For 7 crystals of space group I4mm, the volume per atom, formation energy and maximum zone-centre phonon frequency without LO shift were calculated with PET-MAD-S 1.6 using UPET, and the results are given below.

```
crystal,volume per atom (Å³),formation energy (eV/atom),"max. phonon at Γ, no LO shift (cm⁻¹)"
LaAl3Ag,20.92,-0.4732,318.75
SrAuSi3,19.44,-0.3642,359.45
MoSiGe,14.12,-0.2550,343.35
CdPb2Te2Se,30.98,-0.5195,125.58
GaIn2SbP2,22.20,0.0612,296.28
BaIn2AgIr,25.11,-0.3426,161.64
Ba4BiSb,43.70,-1.0811,105.60
```

Where the volume per atom is larger, the maximum zone-centre phonon frequency without LO shift is mostly lower. The tendency does not hold for SrAuSi3 and MoSiGe. Although the volume per atom of SrAuSi3, 19.44 Å³, is larger than that of MoSiGe, 14.12 Å³, its maximum zone-centre phonon frequency without LO shift of 359.45 cm⁻¹ is higher than the 343.35 cm⁻¹ of MoSiGe. Of all entries, SrAuSi3 has the highest maximum zone-centre phonon frequency without LO shift (359.45 cm⁻¹) and Ba4BiSb the lowest (105.60 cm⁻¹).